### Crystals that contain arsenic: bulk modulus, shear modulus and mean nearest-neighbour distance

For 11 crystals that contain arsenic, bulk modulus, shear modulus and mean nearest-neighbour distance were calculated with PBEsol using VASP 6.6.1. The results are given below.

```json
[
  {"crystal": "NbFeAs", "structure": "half-Heusler", "bulk modulus (GPa)": 209, "shear modulus (GPa)": 103, "mean nearest-neighbour distance (Å)": 2.44},
  {"crystal": "Ru2AsP", "structure": "Pmn2_1", "bulk modulus (GPa)": 218, "shear modulus (GPa)": 73, "mean nearest-neighbour distance (Å)": 2.40},
  {"crystal": "GaB2As3", "structure": "P3m1", "bulk modulus (GPa)": 104, "shear modulus (GPa)": 73, "mean nearest-neighbour distance (Å)": 2.12},
  {"crystal": "Al4AsP3", "structure": "I-42m", "bulk modulus (GPa)": 83, "shear modulus (GPa)": 44, "mean nearest-neighbour distance (Å)": 2.38},
  {"crystal": "Ga3In2As4P", "structure": "R3m", "bulk modulus (GPa)": 65, "shear modulus (GPa)": 35, "mean nearest-neighbour distance (Å)": 2.46},
  {"crystal": "Ga2SbAs", "structure": "R3m", "bulk modulus (GPa)": 58, "shear modulus (GPa)": 35, "mean nearest-neighbour distance (Å)": 2.50},
  {"crystal": "GaIn2AsP2", "structure": "I-4m2", "bulk modulus (GPa)": 67, "shear modulus (GPa)": 34, "mean nearest-neighbour distance (Å)": 2.48},
  {"crystal": "CdSiAs2", "structure": "I-42d", "bulk modulus (GPa)": 67, "shear modulus (GPa)": 32, "mean nearest-neighbour distance (Å)": 2.43},
  {"crystal": "Al2Ga3SbAs4", "structure": "R3m", "bulk modulus (GPa)": 65, "shear modulus (GPa)": 32, "mean nearest-neighbour distance (Å)": 2.47},
  {"crystal": "AlIn3As4", "structure": "P-43m", "bulk modulus (GPa)": 60, "shear modulus (GPa)": 29, "mean nearest-neighbour distance (Å)": 2.54},
  {"crystal": "AlIn3As4", "structure": "P3m1", "bulk modulus (GPa)": 57, "shear modulus (GPa)": 28, "mean nearest-neighbour distance (Å)": 2.57}
]
```

Mean nearest-neighbour distance and bulk modulus tend to move in opposite directions here. Crystals with a larger mean nearest-neighbour distance mostly show a lower bulk modulus. Compared with Al4AsP3, NbFeAs has a larger mean nearest-neighbour distance (2.44 Å against 2.38 Å) but a higher bulk modulus (209 GPa against 83 GPa), contrary to the tendency. Ru2AsP and GaB2As3 also depart from the tendency. Ru2AsP has the larger mean nearest-neighbour distance, 2.40 Å compared with 2.12 Å, but its bulk modulus of 218 GPa is higher than the 104 GPa of GaB2As3.